**Calculated density and volume per atom of crystals that contain germanium**

This table holds calculated values for 15 crystals that contain germanium. It gives their density and volume per atom. PET-OMat-S in UPET 0.3.1 was used. The mean atomic mass comes from the formula, not from the calculations.

| crystal | structure | mean atomic mass (u) | density (g/cm³) | volume per atom (Å³) |
|---|---|---|---|---|
| HfSi3Ge3C | Pmm2 | 61.58 | 5.1 | 20.0 |
| Ni3PtGe4 | Cmmm | 82.71 | 9.8 | 14.0 |
| VGe2B | R3m | 51.75 | 6.1 | 14.2 |
| Ti2GePbO6 | I4mm | 47.16 | 5.6 | 14.0 |
| FeCu6GeS8 | F-43m | 47.89 | 4.4 | 18.0 |
| Li4MgGeO4 | C2/m | 18.87 | 3.2 | 9.7 |
| GeSn2C5 | P3m1 | 46.26 | 5.9 | 12.9 |
| ScAuGe | P4_2/mmc | 104.85 | 8.1 | 21.5 |
| LaPd2Ge3 | P6/mmm | 94.94 | 8.1 | 19.4 |
| Si5GeSnC5 | P3m1 | 32.65 | 4.2 | 12.8 |
| ZrGeO4 | I4_1/a | 37.98 | 5.9 | 10.8 |
| Si2Ge2SnC | Imm2 | 55.36 | 4.7 | 19.7 |
| CoGeSnO4 | Pm | 44.90 | 4.3 | 17.5 |
| Ge5C | P3m1 | 62.53 | 5.2 | 19.9 |
| TiCoGe | P31m | 59.81 | 7.2 | 13.8 |

Crystals with a larger volume per atom mostly have a higher mean atomic mass. Compare Si2Ge2SnC and Ni3PtGe4. Si2Ge2SnC has a larger volume per atom, 19.7 Å³ against 14.0 Å³. Yet its mean atomic mass is lower, 55.36 u against 82.71 u.